For 13 crystals that contain molybdenum, we report the formation energies as obtained from calculations with rev-vdW-DF2, run in Quantum ESPRESSO. The column with the mean atomic mass is taken from the formula of each crystal rather than from the calculations.

| crystal | mean atomic mass (u) | formation energy (eV/atom) |
|---|---|---|
| Mo3SnTe8 (Pmm2) | 118.95 | -0.1033 |
| PtMoTeSe3 (P3m1) | 109.26 | -0.1604 |
| MoSn3Se8 (Pmm2) | 90.32 | -0.2054 |
| MoSn3Te2Se6 (Pm) | 98.43 | -0.2135 |
| WMoTe3Se (Pmm2) | 123.59 | -0.2630 |
| W2Mo2Te5S3 (Pm) | 107.81 | -0.3910 |
| MoTeSe (Pmmn) | 100.84 | -0.4385 |
| ReMoSe3S (P3m1) | 91.86 | -0.4796 |
| ReMo3TeSe2S5 (Pm) | 76.66 | -0.6695 |
| TaNb2MoSe8 (Pmm2) | 91.21 | -0.7974 |
| Mo4Se5S3 (Pm) | 72.90 | -0.8136 |
| Nb3MoSe6S2 (P3m1) | 76.05 | -0.8886 |
| Nb2ReMoS8 (Pmm2) | 60.37 | -0.9855 |

The formation energy ranges from -0.9855 eV/atom for Nb2ReMoS8 up to -0.1033 eV/atom for Mo3SnTe8. As a rule, though not without exceptions, the crystals whose formation energy is higher are also those whose mean atomic mass is higher.

One departure from this trend is MoSn3Se8: its formation energy of -0.2054 eV/atom is higher than that of MoTeSe (-0.4385 eV/atom), yet its mean atomic mass, 90.32 u, is lower than the 100.84 u of MoTeSe. The same kind of departure appears when PtMoTeSe3 is compared with WMoTe3Se. The formation energy of PtMoTeSe3 is higher, at -0.1604 eV/atom versus -0.2630 eV/atom, while its mean atomic mass is lower, at 109.26 u versus 123.59 u. The 3 crystals that contain niobium have a mean formation energy of -0.8905 eV/atom, compared with -0.3738 eV/atom for the rest.